Maximum zone-centre phonon frequency without LO shift, minimum optical phonon frequency and density of crystals that contain bismuth

Calculations with PBEsol in the unnamed code supplied the maximum zone-centre phonon frequency without LO shift, minimum optical phonon frequency and density shown for the 8 crystals that contain bismuth in this table.

| crystal | structure | max. phonon at Γ, no LO shift (cm⁻¹) | min. optical phonon at Γ (cm⁻¹) | density (g/cm³) |
|---|---|---|---|---|
| Au3Bi | Fm-3m | 84.86 | 57.0 | 16.631 |
| Na3Bi | Fm-3m | 155.86 | 77.4 | 4.203 |
| ThBiSe | P4/nmm | 158.39 | 53.1 | 10.600 |
| CaCuBi | Pnma | 209.01 | 42.0 | 7.513 |
| Zn2Ni2BiAs | P4mm | 225.17 | 75.5 | 9.636 |
| Ga4BiSbAs2 | Pmm2 | 236.40 | 39.9 | 6.011 |
| Al4Bi3Sb | I4mm | 307.74 | 46.2 | 6.467 |
| Sr2NbBiO6 | P4/mmm | 727.02 | −209.7 | 6.349 |

As a rule, though with exceptions, a crystal whose maximum zone-centre phonon frequency without LO shift is higher has a lower minimum optical phonon frequency. Among the crystals that break the pattern are Zn2Ni2BiAs and ThBiSe, where a higher maximum zone-centre phonon frequency without LO shift for Zn2Ni2BiAs (225.17 cm⁻¹ against 158.39 cm⁻¹) goes with a higher minimum optical phonon frequency (75.5 cm⁻¹ against 53.1 cm⁻¹). The highest maximum zone-centre phonon frequency without LO shift in the set belongs to Sr2NbBiO6 (727.02 cm⁻¹), and the lowest belongs to Au3Bi (84.86 cm⁻¹).

The negative frequencies in the table should be read as imaginary ones. They show that the structure, in the form considered here, is not stable.